**Values of density and volume per atom in crystals that contain molybdenum**

What follows is a table of density and volume per atom for 8 crystals that contain molybdenum, computed with PBEsol in GPAW 26.7.0. Only the mean atomic mass is not a calculated value here. It is taken from the formula of each crystal.

| crystal | density (g/cm³) | volume per atom (Å³) | mean atomic mass (u) |
|---|---|---|---|
| Hg7Mo (Fm-3m) | 15.248 | 20.421 | 187.51 |
| W3MoSe12 (P4mm) | 5.124 | 32.307 | 99.70 |
| Mo4TeSe7 (Cm) | 6.742 | 21.843 | 88.68 |
| NiIr2Mo2Si4 (P3m1) | 9.057 | 15.226 | 83.04 |
| TaMo2Si5Ge (Cm) | 7.752 | 13.945 | 65.10 |
| CrMoN2 (P4/mmm) | 7.878 | 9.273 | 43.99 |
| TiMoC2 (P-3m1) | 6.665 | 10.455 | 41.96 |
| Ti2NbAl12Mo (Pmmm) | 4.105 | 15.381 | 38.02 |

The volume per atom is largest for W3MoSe12 (32.307 Å³) and smallest for CrMoN2 (9.273 Å³). There is a tendency for a larger volume per atom to go with a higher mean atomic mass. It is a tendency, not a strict rule. An example that does not fit is Ti2NbAl12Mo, whose volume per atom of 15.381 Å³ is larger than the 13.945 Å³ of TaMo2Si5Ge, while its mean atomic mass, at 38.02 u, is lower than the 65.10 u of TaMo2Si5Ge.